**Values of maximum atomic spin moments for crystals of space group C2/m**

The maximum atomic spin moments shown here for 8 crystals of space group C2/m come from revPBE calculations run in SIESTA. No calculation is needed for the mean atomic mass, since the formula fixes it.

| crystal | max. spin moment of an atom (μB) | mean atomic mass (u) |
|---|---|---|
| Ta4Co7Ni | 0.516 | 99.59 |
| VCo4Mo | 1.064 | 63.77 |
| Mn4FeNiB4 | 2.223 | 37.75 |
| FeNi3 | 2.854 | 57.98 |
| FeNiO2 | 3.520 | 36.63 |
| ZnFeO2 | 3.598 | 38.31 |
| Mn4CdO8 | 3.780 | 35.40 |
| Mn4ZnO8 | 3.941 | 31.78 |

- Among these, Mn4ZnO8 has the largest maximum atomic spin moment (3.941 μB) and Ta4Co7Ni has the smallest maximum atomic spin moment (0.516 μB).
- In most cases, the crystals with a higher mean atomic mass show a smaller maximum atomic spin moment.
- Not every pair fits. The mean atomic mass of FeNi3 is higher than that of Mn4FeNiB4 (57.98 u against 37.75 u), and still the maximum atomic spin moment of FeNi3 is larger (2.854 μB against 2.223 μB).